### Calculated bulk modulus and shear modulus for crystals of three elements

The table below gives the bulk modulus and shear modulus of 10 crystals of three elements, calculated with rigid-ion Morse in LAMMPS. The mean atomic mass comes from the formula of each crystal rather than from the calculations.

| crystal | bulk modulus (GPa) | mean atomic mass (u) | shear modulus (GPa) |
|---|---|---|---|
| MgSiO3 (C2/m) | 145 | 20.08 | 81 |
| Mg3Zn2O5 (R-3m) | 177 | 28.37 | 105 |
| MgZnO2 (R3m) | 135 | 30.42 | 34 |
| TiGeO4 (F-43m) | 103 | 30.75 | 29 |
| ZrTiO4 (R-3m) | 261 | 33.85 | 99 |
| SrCaO2 (R-3m) | 95 | 39.92 | 52 |
| BaSiO3 (Amm2) | 92 | 42.68 | 50 |
| Zr2Sn3O10 (Cmmm) | 231 | 46.57 | 116 |
| ZrSn3O8 (R-3) | 242 | 47.95 | 134 |
| BaSrO2 (P-6m2) | 63 | 64.24 | 31 |

In most cases, a crystal whose bulk modulus is higher also has a higher shear modulus. Compare MgZnO2 with SrCaO2: the bulk modulus is 135 GPa for MgZnO2 and 95 GPa for SrCaO2, so MgZnO2 has the higher bulk modulus. Its shear modulus, however, is lower, 34 GPa against 52 GPa. Of the crystals listed, 3 contain zirconium. Their mean shear modulus is 116 GPa, compared with 55 GPa for the others.